For 8 films with (110) faces, we collect here the mean nearest-neighbour distance, ionisation energy, surface energy and minimum direct gap as obtained from PBEsol calculations carried out in the unnamed code.

| crystal | crystal structure | film | mean nearest-neighbour distance (Å) | ionisation energy (eV) | surface energy (J/m²) | minimum direct gap (eV) |
|---|---|---|---|---|---|---|
| SiGeO4(110) | C222_1 | 5.0 Å | 1.660 | 8.464 | 0.587 | 4.4 |
| HgTe(110) | zinc blende | 11.6 Å | 2.775 | 4.827 | 0.186 | 0.4 |
| GaP(110) | zinc blende | 3.8 Å | 2.283 | 5.588 | 0.707 | 2.0 |
| In2PN(110) | Pmc2_1 | 16.6 Å | 2.232 | 5.197 | 0.674 | 0.4 |
| GaN(110) | zinc blende | 11.3 Å | 1.912 | 5.816 | 1.944 | 1.6 |
| AlGaInAs3(110) | C222_1 | 16.5 Å | 2.517 | 4.731 | 1.135 | 0.4 |
| CdSiP2(110) | I-42d | 6.0 Å | 2.280 | 5.386 | 0.819 | 0.6 |
| BeSnP2(110) | I-42d | 3.8 Å | 2.190 | 5.449 | 0.831 | 1.4 |

Of all entries, GaN(110) shows the highest surface energy and HgTe(110) the lowest. The mean nearest-neighbour distance does not follow the surface energy in any recognizable way across these crystals. The mean surface energy is 1.262 J/m² among the 3 crystals that contain gallium and 0.619 J/m² among the remaining ones.